Defect formation energy and maximum shift of a host atom of point defects in crystals that contain palladium

Each of the 9 point defects in crystals that contain palladium in the table has its defect formation energy and maximum shift of a host atom listed, as calculated with r2SCAN in VASP 6.6.1.

| crystal | crystal structure | defect | defect formation energy (eV) | max. shift of a host atom (Å) |
|---|---|---|---|---|
| PdS2 | – | S vacancy, sheet, cell of 23 atoms | 2.2 | 0.57 |
| LaPd3 | Cu3Au type | Pd interstitial, cell of 33 atoms | 0.0 | 0.52 |
| NaPd3O4 | Pm-3n | Pd-on-Na antisite, cell of 32 atoms | 4.6 | 0.09 |
| Al3Pd2 | P-3m1 | Pd vacancy, cell of 29 atoms | 0.8 | 0.08 |
| ZrPd3 | Cu3Au type | Pd vacancy, cell of 31 atoms | 2.3 | 0.06 |
| AuPd | R-3m | Pd vacancy, cell of 31 atoms | 1.1 | 0.05 |
| PdPtSi | half-Heusler | Si-on-Pt antisite, cell of 24 atoms | 2.5 | 0.04 |
| ZrPdSn | half-Heusler | Sn vacancy, cell of 23 atoms | 4.4 | 0.03 |
| LiPd7 | Fm-3m | Li vacancy, cell of 31 atoms | 0.9 | 0.02 |

Sorting the crystals by defect formation energy leaves the maximum shifts of a host atom without a clear trend. The defect formation energy ranges from 0.0 eV for the Pd interstitial in LaPd3 up to 4.6 eV for the Pd-on-Na antisite in NaPd3O4.

All defects here are neutral. Their energies are given for atoms exchanged with the pure elements.